### Computed mean nearest-neighbour distance, minimum direct gap and surface energy of films with (010) faces

In VASP, we ran PBE calculations on 10 films with (010) faces. The table holds the resulting mean nearest-neighbour distance, minimum direct gap and surface energy.

| crystal | crystal structure | film | mean nearest-neighbour distance (Å) | minimum direct gap (eV) | surface energy (J/m²) |
|---|---|---|---|---|---|
| GaAlSb2(010) | Cm | 8.8 Å | 2.68 | 1.118 | 0.490 |
| Ga3SbAsP(010) | Cm | 6.2 Å | 2.45 | 0.731 | 0.567 |
| AlGa3As2P2(010) | Cm | 9.9 Å | 2.39 | 1.200 | 0.673 |
| ZrTiS4(010) | P2_1/m | 3.7 Å | 2.32 | 1.552 | 0.193 |
| Sc2AlInN4(010) | C2/m | 7.9 Å | 2.06 | 0.651 | 2.059 |
| ZrHfO4(010) | Cmmm | 13.8 Å | 2.03 | 3.557 | 0.846 |
| MgZn2O3(010) | Imm2 | 19.6 Å | 1.97 | 1.519 | 0.906 |
| GaInN2(010) | Cm | 5.1 Å | 1.97 | 0.565 | 1.391 |
| GeSnO4(010) | P2_1/c | 7.0 Å | 1.90 | 1.677 | 0.887 |
| GaAl3N4(010) | Cm | 7.9 Å | 1.86 | 2.363 | 2.071 |

The surface energy ranges from 0.193 J/m² for ZrTiS4(010) to 2.071 J/m² for GaAl3N4(010). On the whole, the mean nearest-neighbour distance falls as the surface energy rises: where the surface energy is higher, the mean nearest-neighbour distance is mostly smaller. Not every pair fits. Take Sc2AlInN4(010) (surface energy 2.059 J/m², mean nearest-neighbour distance 2.06 Å) and GeSnO4(010) (surface energy 0.887 J/m², mean nearest-neighbour distance 1.90 Å): Sc2AlInN4(010) has the higher surface energy, yet its mean nearest-neighbour distance is larger. The 3 crystals that contain nitrogen have a mean surface energy of 1.840 J/m², the others one of 0.652 J/m².